### Tabulated effective electron mass, band gap and effective hole mass for crystals that contain selenium

Here we turn to 8 crystals that contain selenium. Their effective electron mass, band gap and effective hole mass, as listed in the table, come from calculations with r2SCAN+rVV10 performed in VASP 6.6.1.

```
crystal    structure  electron mass (mₑ)  band gap (eV)  hole mass (mₑ)
GeBiSbSe4        R3m                1.00          0.313            0.33
SiSe2           Ibam                0.65          1.998            1.28
ZnSnSe2        P-6m2                0.58          0.513            0.42
MgAsSe3          R-3                0.57          1.736            0.90
MgSnSe2       P4/nmm                0.48          0.474            0.86
Ge4TeSe2S         Cm                0.25          0.993            0.91
BiSbSe3          R3m                0.14          0.356            0.24
InSe        P6_3/mmc                0.11          0.831            0.22
```

Where the band gap is larger, the effective hole mass is usually larger too. The tendency is not without exceptions. Thus InSe has a larger band gap than GeBiSbSe4 (0.831 eV against 0.313 eV), yet its effective hole mass is smaller: 0.22 mₑ compared with 0.33 mₑ. No crystal in the table exceeds SiSe2 in band gap (1.998 eV), and none falls below GeBiSbSe4 (0.313 eV).